This table holds calculated effective hole mass and band gap for 6 crystals that contain oxygen. The calculations used WC and were run in SIESTA 5.4.2. The geometries come from a prior relaxation carried out with LDA. The mean atomic mass column is derived from the formulas, not from the calculations.

```
crystal         hole mass (mₑ)  mean atomic mass (u)  band gap (eV)
ScTaO4 (P-4m2)           1.143                  48.3          2.467
MgZn3O4 (P3m1)           0.684                  35.6          1.346
YAlO3 (R-3)              1.610                  32.8          4.787
AlGaO3 (R3c)             1.484                  28.9          4.116
ScAlO3 (R-3)             1.978                  24.0          4.517
LaYH6O6 (P-6)            0.965                  23.6          3.939
```

At the top of the band gap range is YAlO3 with 4.787 eV, and at the bottom is MgZn3O4 with 1.346 eV. The effective hole mass and the band gap tend to move together in this set: crystals with a larger effective hole mass usually have a larger band gap. ScTaO4 does not follow this: its effective hole mass is larger than that of LaYH6O6 (1.143 mₑ against 0.965 mₑ), yet its band gap is smaller (2.467 eV against 3.939 eV).